The table lists the calculated net spin moment per atom, degree of spin polarisation near the Fermi level and density of states near the Fermi level of 11 crystals of two elements, obtained with PBEsol in FLEUR MaX-R8.1. Before the calculations, each structure was relaxed with PBE.

| crystal | net moment per atom (μB) | degree of spin polarisation (%) | DOS within 0.2 eV of the Fermi level (states/eV per atom) |
|---|---|---|---|
| NiPt (P3m1) | 0.5 | 64.17 | 1.600 |
| CoF3 (R-3c) | 0.7 | 63.98 | 1.108 |
| Fe4Pd (I4/mmm) | 2.2 | 63.01 | 0.972 |
| Co5Cu (P-6m2) | 1.3 | 61.83 | 0.876 |
| FeSn2 (P4/mmm) | 0.5 | 50.07 | 0.770 |
| MnNi4 (I4/mmm) | 1.1 | 48.67 | 1.532 |
| MoO2 (rutile) | 0.6 | 36.95 | 0.453 |
| Co5Ir (Amm2) | 1.4 | 24.10 | 1.103 |
| MnPd4 (I4/mmm) | 0.9 | 21.01 | 1.178 |
| Al4Co (R-3m) | 0.1 | 18.02 | 0.494 |
| CoIr (C2/m) | 0.8 | 2.00 | 1.253 |

In the table, the highest density of states near the Fermi level belongs to NiPt (1.600 states/eV per atom) and the lowest density of states near the Fermi level to MoO2 (0.453 states/eV per atom). The data show no clear connection between the net spin moment per atom and the density of states near the Fermi level.